I ran 11 crystals that contain oxygen through VASP at the PW91 level. The table gives their band gaps. The structures were relaxed with PBEsol before these calculations. The mean atomic mass isn't a calculated result. It follows from the formula.

```
crystal,band gap (eV),mean atomic mass (u)
Si2N2O (Cmc2_1),5.01,20
Hf3VO8 (C2/m),0.00,60
SrCaCu2O4 (P4/mmm),0.00,40
Ba2NbAlO6 (P4/mmm),0.27,49
TiO2 (rutile),1.85,27
HfSiO4 (I4_1/amd),5.41,45
Ca2NbAlO6 (P4/mmm),1.11,30
TiO2 (P4_2/mnm),1.84,27
Ba2RuPbO6 (P4/mmm),0.00,68
RuWO5 (I4mm),0.00,52
BaSrRu2O6 (Amm2),0.00,52
```

Crystals with a higher mean atomic mass mostly have a smaller band gap. It's a tendency, not a rule. HfSiO4 and TiO2 (P4_2/mnm) go against this. HfSiO4 has the higher mean atomic mass of the two (45 u against 27 u), but its band gap is larger: 5.41 eV against 1.84 eV.

Ba2NbAlO6 and SrCaCu2O4 are another exception. Ba2NbAlO6 has the higher mean atomic mass, 49 u against 40 u. Still, its band gap is larger, 0.27 eV against 0.00 eV. Group the crystals by whether they contain ruthenium. The 3 that do have a mean band gap of 0.00 eV. The others come to 1.94 eV.